## Density of states near the Fermi level and mean nearest-neighbour distance of crystals of space group P-6m2

We run PBE calculations in SIESTA 5.4.2 on 12 crystals of space group P-6m2 and collect their density of states near the Fermi level and mean nearest-neighbour distance in the table below. The formula alone fixes the mean atomic mass, so that column needs no calculation.

| crystal | mean atomic mass (u) | DOS within 0.2 eV of the Fermi level (states/eV per atom) | mean nearest-neighbour distance (Å) |
|---|---|---|---|
| BeSiN2 | 16.3 | 0.1 | 1.7017 |
| Li2NbAgO4 | 34.8 | 0.2 | 2.0190 |
| Ti4AlSnC2 | 45.1 | 0.4 | 2.3325 |
| AlNi4Si | 48.3 | 0.6 | 2.3546 |
| NbMoN2 | 54.2 | 0.5 | 2.2048 |
| AlGaSbN | 58.1 | 0.5 | 2.5076 |
| ZrAlWC | 78.5 | 0.6 | 2.3692 |
| TaW2C3 | 97.4 | 0.4 | 2.2136 |
| InPd4 | 108.1 | 1.2 | 2.7623 |
| GaIr2Sb | 144.0 | 0.4 | 2.6442 |
| Re3Mo | 163.6 | 1.0 | 2.7531 |
| NiIr5 | 170.0 | 1.3 | 2.6625 |

Density of states near the Fermi level and mean nearest-neighbour distance tend to move together here: a higher density of states near the Fermi level usually comes with a larger mean nearest-neighbour distance. Take AlNi4Si and GaIr2Sb. The density of states near the Fermi level of AlNi4Si is higher, 0.6 states/eV per atom against 0.4 states/eV per atom, but its mean nearest-neighbour distance, 2.3546 Å, is smaller than that of GaIr2Sb, 2.6442 Å. Another pair that doesn't fit is NbMoN2 and Ti4AlSnC2. If you put their numbers side by side, the density of states near the Fermi level is 0.5 states/eV per atom for NbMoN2 and 0.4 states/eV per atom for Ti4AlSnC2, so NbMoN2 has the higher density of states near the Fermi level. The mean nearest-neighbour distance, though, is 2.2048 Å for NbMoN2 and 2.3325 Å for Ti4AlSnC2, which makes it smaller for NbMoN2.